Computed volume per atom and density for crystals that contain copper

The table lists the volume per atom and density of 13 crystals that contain copper, calculated with PBEsol in GPAW 26.7.0. The listed mean atomic mass derives from composition alone, not from the calculations.

```
crystal       structure  volume per atom (Å³)  density (g/cm³)  mean atomic mass (u)
KCuAs          P6_3/mmc                24.392              4.0                    59
Rb2Cu2Br3Cl3         Cm                25.712              4.2                    64
Cu2ZnSnS4           I-4                19.497              4.7                    55
Al8CoCu2Rh         P422                14.450              4.8                    42
CuAg2AsS4         I-42m                20.438              4.9                    60
Rb2CuBiF6        P4/mmm                18.703              4.9                    56
RbKCu6S4             Cm                17.717              5.0                    53
Sr2Cu2SeSF2        P4mm                16.905              5.5                    56
Al2CuRu          P4/mmm                13.127              6.9                    55
ZnCuAg             Imma                15.238              8.6                    79
In3Cu2Au          P-3m1                19.428              9.5                   111
CuRu2          fluorite                14.503             10.1                    89
TiCu9Pt2         P4/mmm                12.479             11.2                    84
```

Crystals with a higher density tend to have a smaller volume per atom. In3Cu2Au runs against this trend: its density is higher than that of Al8CoCu2Rh (9.5 g/cm³ against 4.8 g/cm³), yet its volume per atom is larger (19.428 Å³ against 14.450 Å³). Density is mean atomic mass over volume per atom, so the larger volume per atom of In3Cu2Au is more than offset by its heavier atoms (111 u against 42 u). For this reason In3Cu2Au is denser than Al8CoCu2Rh. The 3 crystals that contain rubidium have a mean volume per atom of 20.711 Å³, the others one of 17.046 Å³. Values of volume per atom range from 12.479 Å³ for TiCu9Pt2 to 25.712 Å³ for Rb2Cu2Br3Cl3.

These results do not establish that every crystal listed can be made. Some exist only as computed structures.